Computed elastic constant C44, elastic constant C33, density and elastic constant C12 of crystals of space group R3

This memo reports elastic constant C44, elastic constant C33, density and elastic constant C12 for 9 crystals of space group R3. All values come from PET-OMAD-S calculations in UPET.

```
crystal,C44 (GPa),C33 (GPa),density (g/cm³),C12 (GPa)
Ru4Si3C,75,411,8.42,160.57
Co4Si3Ge,107,363,7.49,139.18
Nb3AlPtMo3,111,308,10.25,136.97
Zn2GePbO6,59,226,7.66,142.97
Ni4Si3Ge,26,212,7.04,136.37
Al5InAsP5,32,150,3.07,56.85
Ga6SbAs4P,30,134,5.22,43.53
Ga7Sb3AsP3,32,126,5.12,37.65
Sc2AlGaSe6,27,109,4.93,53.89
```

A higher elastic constant C33 usually goes with a higher density in this set. One exception is Al5InAsP5 compared with Ga7Sb3AsP3. Its elastic constant C33 is higher (150 GPa against 126 GPa), while its density is lower (3.07 g/cm³ against 5.12 g/cm³). The 3 crystals that contain phosphorus have a mean density of 4.47 g/cm³, the others 7.63 g/cm³. Nb3AlPtMo3 has the highest density in the table, at 10.25 g/cm³, and Al5InAsP5 the lowest, at 3.07 g/cm³.